Listed here are 11 crystals of space group Cmmm that contain tin together with their longitudinal speed of sound, band gap, transverse speed of sound and shear modulus. The values come from r2SCAN calculations run in VASP 6.6.1.

| crystal | longitudinal speed of sound (km/s) | band gap (eV) | transverse speed of sound (km/s) | shear modulus (GPa) |
|---|---|---|---|---|
| SnPb3Te4 | 3.22 | 0.64 | 1.90 | 27.3 |
| SnPb3Se4 | 3.49 | 0.16 | 2.00 | 30.1 |
| Sn4TeSe3 | 3.86 | 0.00 | 2.24 | 30.6 |
| SnPb3S4 | 3.84 | 0.15 | 2.18 | 32.6 |
| Co2IrSn3 | 5.03 | 0.00 | 2.80 | 81.4 |
| HfSnO4 | 6.66 | 3.03 | 3.60 | 105.2 |
| GeSn3O8 | 7.41 | 1.67 | 4.02 | 109.2 |
| Si2SnPbO8 | 7.59 | 1.60 | 4.13 | 116.9 |
| SnSiO4 | 8.70 | 2.98 | 4.88 | 140.4 |
| Si2GeSnO8 | 9.25 | 3.40 | 5.31 | 159.3 |
| Si3SnO8 | 9.93 | 4.30 | 5.81 | 175.2 |

The band gap grows steadily as one element is replaced by the next heavier member of its group (SnPb3S4 0.15 eV, SnPb3Se4 0.16 eV, SnPb3Te4 0.64 eV). Crystals with a higher shear modulus tend to have a larger band gap as well. The trend does not hold for Co2IrSn3 and SnPb3Te4. Although Co2IrSn3 has a higher shear modulus (81.4 GPa versus 27.3 GPa), its band gap is smaller, at 0.00 eV compared with 0.64 eV. Si2SnPbO8 and HfSnO4 also run against the tendency: Si2SnPbO8 has the higher shear modulus (116.9 GPa against 105.2 GPa), yet its band gap is smaller (1.60 eV against 3.03 eV). Taking only the 6 crystals that contain oxygen, the band gap averages 2.83 eV. The remaining crystals average 0.19 eV.